# Computed values for crystals of space group P-4m2: band gap and density

For 10 crystals of space group P-4m2 we have calculated the band gap and density with GFN1-xTB, using tblite, and the results are collected in the following table.

```
crystal   band gap (eV)  density (g/cm³)
TaSi5Ge6          0.000            4.586
VSi5C6            0.000            3.260
CuAgBr2           2.111            4.948
ZrTiS4            0.000            3.978
NbSi3C4           0.000            3.911
GeSiC2            2.217            4.400
Zr3HfS8           0.685            4.660
GeC3              3.231            5.232
Ag2BrCl           2.630            4.637
B3SbP4            0.000            4.011
```

A larger band gap mostly goes together with a higher density in this table, although some crystals depart from this. The tendency does not hold for GeSiC2 and Zr3HfS8. Here the crystal with the larger band gap, GeSiC2 (2.217 eV against 0.685 eV), has the lower density: 4.400 g/cm³ against 4.660 g/cm³. Another departure concerns Ag2BrCl and CuAgBr2. Although Ag2BrCl has the larger band gap of the two, 2.630 eV as opposed to 2.111 eV, it shows the lower density: 4.637 g/cm³ against 4.948 g/cm³ for CuAgBr2. Averaged over the 3 crystals that contain germanium, the density comes to 4.739 g/cm³, compared with 4.201 g/cm³ for the rest.